Density and volume per atom of crystals that contain oxygen

We calculated the density and volume per atom of 8 crystals that contain oxygen with SevenNet-0. The calculations used SevenNet. The table gives the results. The mean atomic mass follows directly from the composition. It is not computed.

```json
[
  {"crystal": "NaBiO3", "structure": "R3c", "mean atomic mass (u)": 56.0, "density (g/cm³)": 6.67, "volume per atom (Å³)": 13.9},
  {"crystal": "NaTaO3", "structure": "cubic perovskite", "mean atomic mass (u)": 50.4, "density (g/cm³)": 6.62, "volume per atom (Å³)": 12.6},
  {"crystal": "W3MoO12", "structure": "Pmm2", "mean atomic mass (u)": 52.5, "density (g/cm³)": 6.01, "volume per atom (Å³)": 14.5},
  {"crystal": "LaTiO3", "structure": "P-3m1", "mean atomic mass (u)": 47.0, "density (g/cm³)": 5.92, "volume per atom (Å³)": 13.2},
  {"crystal": "ZrTi2O6", "structure": "Immm", "mean atomic mass (u)": 31.4, "density (g/cm³)": 5.19, "volume per atom (Å³)": 10.1},
  {"crystal": "CaNb2Sn3O9", "structure": "P-3m1", "mean atomic mass (u)": 48.4, "density (g/cm³)": 5.14, "volume per atom (Å³)": 15.6},
  {"crystal": "TiGeO4", "structure": "P-4m2", "mean atomic mass (u)": 30.7, "density (g/cm³)": 4.94, "volume per atom (Å³)": 10.3},
  {"crystal": "LiTiO2", "structure": "R-3m", "mean atomic mass (u)": 21.7, "density (g/cm³)": 3.91, "volume per atom (Å³)": 9.2}
]
```

For volume per atom, CaNb2Sn3O9 stands at the top with 15.6 Å³. LiTiO2 stands at the bottom with 9.2 Å³. In most cases, a larger volume per atom goes with a higher mean atomic mass. An exception is CaNb2Sn3O9. Its volume per atom of 15.6 Å³ is larger than the 13.9 Å³ of NaBiO3. Its mean atomic mass of 48.4 u is lower than the 56.0 u of NaBiO3. On average, the volume per atom is 10.7 Å³ for the 4 crystals that contain titanium. For the rest, it is 14.2 Å³.